### Degree of spin polarisation near the Fermi level and volume per atom of crystals of space group I4/mmm

Each of the 8 crystals of space group I4/mmm in this table has its degree of spin polarisation near the Fermi level and volume per atom from a PBEsol calculation run in VASP 6.6.1.

```
crystal   degree of spin polarisation (%)  volume per atom (Å³)
VRh2Sn                                 70                 14.81
MnNi2                                  13                 10.30
Al3Co4                                 56                 11.77
Fe4Co                                  22                 11.00
In2FeF4                                99                 16.26
Fe2NiPt5                               53                 13.81
NdAu2Si2                               76                 18.54
Sr2VO4                                 82                 12.87
```

As a rule, though not without exceptions, the volume per atom is larger where the degree of spin polarisation near the Fermi level is higher. Sr2VO4 and VRh2Sn do not fit the pattern. The degree of spin polarisation near the Fermi level of Sr2VO4, 82 %, is higher than that of VRh2Sn, 70 %, but its volume per atom is smaller: 12.87 Å³ versus 14.81 Å³. Of all the crystals listed, NdAu2Si2 has the largest volume per atom (18.54 Å³) and MnNi2 the smallest volume per atom (10.30 Å³).